We calculated the substitution energy and maximum gap near the Fermi level of 7 point defects in crystals that contain aluminium with PBE+D3(BJ) in CP2K. The results are collected in the table below.

```
crystal   crystal structure                                                             defect  substitution energy (eV)  max. gap near the Fermi level (eV)
CaAlF5                 C2/c                                         Pb-doped, cell of 28 atoms                     7.073                               4.399
AlGaInP3               P3m1                                         Cd-doped, cell of 36 atoms                     1.452                               1.062
Al4AsP3                 R3m                                          S-doped, cell of 32 atoms                    -0.330                               1.433
Al2SbAs               P-4m2                                         Si-doped, cell of 32 atoms                     1.602                               0.576
Al2GaSb3               P3m1                                          P-doped, cell of 24 atoms                    -0.304                               0.242
AlCuTe2               I-42d                                         Hg-doped, cell of 32 atoms                     0.988                               0.959
GaAlAs2               P-4m2  Sn-doped, +2% biaxial strain in the (001) plane, cell of 32 atoms                     1.520                               0.533
```

The substitution energy is highest for Pb-doped CaAlF5, at 7.073 eV, and lowest for S-doped Al4AsP3, at -0.330 eV. In this table, the substitution energy and the maximum gap near the Fermi level show no clear relation.

Two conventions apply to the defect energies: the defects are neutral, and atoms are exchanged with the pure elements.